Calculated minimum direct gap, effective electron mass and density of crystals that contain zirconium

Below are the minimum direct gap, effective electron mass and density of 8 crystals that contain zirconium. All values come from PBE calculations run in VASP.

\begin{tabular}{lrrrr}
\hline
crystal & structure & minimum direct gap (eV) & electron mass (mₑ) & density (g/cm³) \\
\hline
ZrHf2TiO8 & P-4m2 & 2.29 & 1.321 & 7.820 \\
ZrHfSe4 & P4/nbm & 0.38 & 0.556 & 6.731 \\
ZrSnO4 & Pnc2 & 2.88 & 0.549 & 6.035 \\
Ba2SrZr3O9 & Amm2 & 3.46 & 0.533 & 5.779 \\
ZrHfS4 & I4\_1/a & 1.23 & 0.337 & 5.270 \\
Zr2SiSnO8 & I-4m2 & 3.40 & 0.714 & 5.096 \\
KScZr2O6 & P4/mmm & 1.98 & 0.905 & 4.368 \\
Zr2SbAs3S12 & Pm & 0.91 & 0.746 & 2.758 \\
\hline
\end{tabular}

ZrHf2TiO8 has the highest density, 7.820 g/cm³, while Zr2SbAs3S12 has the lowest, 2.758 g/cm³. Within this table, the minimum direct gap does not follow the density in any clear way. Of the crystals, 3 contain hafnium. Their mean density is 6.607 g/cm³, compared with 4.807 g/cm³ for the remainder. PBE tends to overestimate volumes slightly, which makes the calculated densities slightly too low.